Listed here are the bulk modulus and Poisson's ratio of 16 crystals that contain selenium, as obtained from PET-OMat-S+D3(BJ) calculations run in UPET. It should be remembered that not all of these crystals need be makeable. The calculations do not decide this, and some exist only on paper.

```
crystal,bulk modulus (GPa),Poisson's ratio
In6Te3Se2S (Cm),26,0.300
Bi2Sb2TeSe3S2 (Cm),33,0.280
Sb4Te4SeS (Pm),33,0.263
InSb3Te4Se2 (Cm),34,0.313
Bi2TeSeS (R3m),35,0.277
BiSbTeSe2 (P2/m),36,0.285
InBi2SbTe3Se3 (Cm),37,0.301
BiSbSe3 (R3m),39,0.288
ZrHfSn4Se4S8 (Cm),40,0.261
LaAgSe2 (P2_12_12_1),49,0.326
W2TeSe3 (P2_1/m),52,0.236
ScSbSe3 (Pnma),52,0.277
Cd5TeSeS3 (Imm2),52,0.372
W2TeSe3 (Imm2),53,0.233
LaInSe3 (Pnma),53,0.336
ZnCd5SeS5 (Cm),59,0.364
```

In this table, the bulk modulus and the Poisson's ratio show no clear relation. The highest bulk modulus in the table belongs to ZnCd5SeS5, at 59 GPa. The lowest belongs to In6Te3Se2S, at 26 GPa.

Averaged over the 5 crystals that contain bismuth, the bulk modulus is 36 GPa. The remaining crystals give a mean of 46 GPa. Although Cd5TeSeS3 and W2TeSe3 (Imm2) agree closely in bulk modulus (52 GPa, 53 GPa), they differ clearly in Poisson's ratio (0.372, 0.233).